### Distance to the site's neighbours and density of states near the Fermi level of point defects in crystals that contain tin from calculation

Using LDA in VASP, we calculated the distance to the site's neighbours and density of states near the Fermi level of 13 point defects in crystals that contain tin, which the table below summarizes.

| crystal | crystal structure | defect | mean distance to neighbours (Å) | DOS within 0.4 eV of the Fermi level (states/eV per atom) |
|---|---|---|---|---|
| Zr3Ag3Sn2 | P4mm | 12.5% Al | 2.9346 | 0.486 |
| Ni4AgAuSn4 | Pm | 25% As | 2.4003 | 0.397 |
| Ge5Sn | Imm2 | 20% As, +1.6% biaxial strain in the (100) plane | 2.6015 | 0.387 |
| Ca3Rh4Sn13 | Pm-3n | Al-doped, cell of 40 atoms | 3.2550 | 0.385 |
| PtSn2 | fluorite | Au-doped, cell of 24 atoms | 2.8381 | 0.383 |
| SiGeSn2 | Pmm2 | 25% As, +0.5% biaxial strain in the (001) plane | 2.5880 | 0.331 |
| NiAg5Sn2 | Pmm2 | 25% Ge | 2.7989 | 0.320 |
| Si3Ge4Sn | R3m | 25% As | 2.4705 | 0.245 |
| Si3Sn2Pb3 | P3m1 | 16.7% P | 2.5985 | 0.231 |
| Si3GeSnC3 | P3m1 | Pb-doped, cell of 32 atoms | 2.7170 | 0.191 |
| Si2GeSn | P3m1 | 25% Mg | 2.5417 | 0.188 |
| Ge3Sn | R3m | Sb-doped, +0.5% biaxial strain in the (0001) plane, cell of 28 atoms | 2.6931 | 0.147 |
| Si5Sn3 | R3m | 8.33% Sb, +1.6% biaxial strain in the (0001) plane | 2.6770 | 0.125 |

In this table, the density of states near the Fermi level and the distance to the site's neighbours vary largely independently of each other. Ge5Sn with 20% As and Al-doped Ca3Rh4Sn13 have nearly the same density of states near the Fermi level (0.387 states/eV per atom and 0.385 states/eV per atom) but clearly different values of the distance to the site's neighbours (2.6015 Å and 3.2550 Å). For the 3 crystals that contain silver, the mean density of states near the Fermi level is 0.401 states/eV per atom. The remaining crystals average 0.261 states/eV per atom.